We calculated the band gap and net spin moment per atom of 7 crystals of three elements with rSCAN. The calculations used VASP. The table gives the results. The crystal structures were relaxed with r2SCAN beforehand. The mean atomic mass comes from the chemical formula, not from the calculations.

```
crystal   structure  band gap (eV)  net moment per atom (μB)  mean atomic mass (u)
Ca3Ru2O7     I4/mmm           0.00                       0.3                  36.2
Ni6PtSn      P4/mmm           0.00                       0.3                  83.2
CrPO4          Cmcm           1.67                       0.5                  24.5
FeGePb         Pbcm           0.00                       0.8                 111.9
FePO4          Pnma           0.83                       0.8                  25.1
ZnCr2O4      spinel           2.12                       0.9                  33.3
Fe2TeO6    P4_2/mnm           0.42                       1.1                  37.3
```

The band gap largely runs against the mean atomic mass. Crystals with a higher mean atomic mass mostly show a smaller band gap. ZnCr2O4 and CrPO4 go against this trend. The mean atomic mass of ZnCr2O4 is higher (33.3 u against 24.5 u). Yet its band gap is larger: 2.12 eV against 1.67 eV.